Crystals of three elements: net spin moment per atom and Poisson's ratio

Table contents: net spin moment per atom and Poisson's ratio of 8 crystals of three elements, from PBE calculations performed with VASP.

```
crystal	net moment per atom (μB)	Poisson's ratio
NiBiO3 (R3c)	0.15	0.3048
CoMoSi (half-Heusler)	0.25	0.3239
NiAu2Pd (P4/mmm)	0.13	0.4197
RuPbO3 (cubic perovskite)	0.37	0.3335
NaMnF3 (cubic perovskite)	1.00	0.3493
AlCoAg (P3m1)	0.37	0.3506
Fe2CoAu (Pmmm)	1.76	0.3573
AlFe2W (Heusler)	0.22	0.3777
```

Poisson's ratio and net spin moment per atom show no systematic correlation here. The Poisson's ratio of NiAu2Pd, 0.4197, is the maximum of the set. The minimum, 0.3048, belongs to NiBiO3.